The table lists the band gaps of 9 crystals of space group C2, calculated with WC in Quantum ESPRESSO. The crystal structures were relaxed beforehand with PBEsol. The column of mean atomic mass is derived from the formula alone and involves no calculation. These results do not establish that every listed crystal can be synthesized. Some are known only from calculations.

```
crystal,band gap (eV),mean atomic mass (u)
B3SbO6,3.88,25.02
ScInSi2O7,3.58,29.81
ZnHg2Te3,0.24,141.56
ZrHfSi2Ge2,0.00,78.52
Zn2CuO3,0.00,40.38
Ge3Sn3N8,0.52,49.01
SiGeSn2O8,2.66,38.84
Y4TaNb2SbO16,3.28,45.84
TaNb2CN2,0.00,67.80
```

Crystals with a higher mean atomic mass mostly have a smaller band gap. ZnHg2Te3 and Zn2CuO3 go against this tendency. The mean atomic mass of ZnHg2Te3 is higher (141.56 u against 40.38 u), yet its band gap is larger: 0.24 eV against 0.00 eV.